The following table holds calculated formation energy and density for 19 crystals of three elements. VASP 6.6.1 was used with PBE for all of them.

```
crystal            formation energy (eV/atom)  density (g/cm³)
Si5Ge6Pb (P3m1)                        0.1184            4.601
AuP2I (Pmma)                           0.0814            6.173
TaAl4Co (R-3m)                         0.0527            5.722
NaZnSn (P6_3/mmc)                     -0.1033            4.910
ZrWN (P4/nmm)                         -0.1672           10.976
ZrIn2N3 (Immm)                        -0.2041            7.425
TaSiGe (I4mm)                         -0.2653            9.986
SrAl3Ga (Cmmm)                        -0.2997            3.604
Al5Sb2P3 (C2)                         -0.4043            3.243
WMoSi4 (P2_1/m)                       -0.4158            7.960
CrMoN2 (P-3m1)                        -0.4371            7.959
MnMoB2 (I4_1md)                       -0.4709            7.565
Mg2HgTe3 (Imm2)                       -0.6284            4.968
ZnPtO3 (Cmcm)                         -0.7593            9.521
MgPbS2 (P4/mmm)                       -0.8096            5.297
Nb8C3N5 (Pmmm)                        -0.8820            8.010
MgSnO2 (P-6m2)                        -1.5043            4.550
VFeO4 (Cmcm)                          -1.8511            3.831
Sr5Sb3O12 (P-1)                       -2.2304            5.579
```

In this table the formation energy and the density show no clear relation. No crystal in the table has a formation energy above that of Si5Ge6Pb, which is 0.1184 eV/atom. No crystal has one below that of Sr5Sb3O12, which is -2.2304 eV/atom. Take the 4 crystals that contain oxygen. Their formation energies average -1.5863 eV/atom. The remaining crystals average -0.3223 eV/atom.